This table covers 8 crystals of space group C2/m. For each it gives refractive index, Young's modulus and effective electron mass, as calculated with PBE+D3(BJ) using VASP.

<table>
<tr><th>crystal</th><th>long-wavelength refractive index</th><th>Young's modulus (GPa)</th><th>electron mass (mₑ)</th></tr>
<tr><td>CdHgBr4</td><td>2.156</td><td>20.1</td><td>0.29</td></tr>
<tr><td>InAgCl4</td><td>1.899</td><td>21.8</td><td>0.48</td></tr>
<tr><td>CaMgH4O4</td><td>1.648</td><td>73.9</td><td>0.46</td></tr>
<tr><td>MgCdCl4</td><td>1.785</td><td>29.1</td><td>0.45</td></tr>
<tr><td>CaMg2Cl6</td><td>1.692</td><td>29.5</td><td>0.62</td></tr>
<tr><td>Mg2ZnCl6</td><td>1.760</td><td>32.2</td><td>0.52</td></tr>
<tr><td>CdHgCl4</td><td>1.961</td><td>20.3</td><td>0.42</td></tr>
<tr><td>Mg2CdCl6</td><td>1.755</td><td>29.8</td><td>0.53</td></tr>
</table>

Where the effective electron mass is larger, the refractive index is mostly lower. An exception is Mg2ZnCl6. It has a larger effective electron mass than CaMgH4O4 (0.52 mₑ and 0.46 mₑ), yet a higher refractive index (1.760 and 1.648). At 0.62 mₑ, the effective electron mass of CaMg2Cl6 is the largest here. The effective electron mass of CdHgBr4, 0.29 mₑ, is the smallest. The table can be split by whether the crystals contain magnesium. The 5 that do have a mean effective electron mass of 0.52 mₑ. The others have a mean of 0.40 mₑ.